The table lists 9 films that contain indium together with their surface energy and mean nearest-neighbour distance, calculated with SevenNet-0 in SevenNet 0.13.0.

```
crystal,crystal structure,film,surface energy (J/m²),mean nearest-neighbour distance (Å)
In3As2P(100),Imm2,6.4 Å,0.4,2.60
MnAlInCu(110),P4mm,6.3 Å,1.0,2.59
In3Ni2(10-10),P-3m1,7.5 Å,0.9,2.58
GaIn2AsP2(11-20),P3m1,6.2 Å,0.5,2.48
GaIn2P3(100),I-4m2,8.1 Å,0.6,2.46
YScInN3(110),I4mm,9.5 Å,0.8,2.26
LaInO3(001),Pnma,11.5 Å,1.0,2.21
Sc5InN6(100),C2/m,14.3 Å,2.3,2.18
GaInN2(010),Pmc2_1,5.8 Å,1.1,1.97
```

The largest mean nearest-neighbour distance in the table belongs to In3As2P(100), with 2.60 Å, and the smallest to GaInN2(010), with 1.97 Å. Crystals with a higher surface energy tend to have a smaller mean nearest-neighbour distance. The tendency does not hold for MnAlInCu(110) and GaIn2P3(100). With a surface energy of 1.0 J/m², MnAlInCu(110) exceeds GaIn2P3(100) (0.6 J/m²), but the mean nearest-neighbour distance of MnAlInCu(110), 2.59 Å, is larger than that of GaIn2P3(100), 2.46 Å.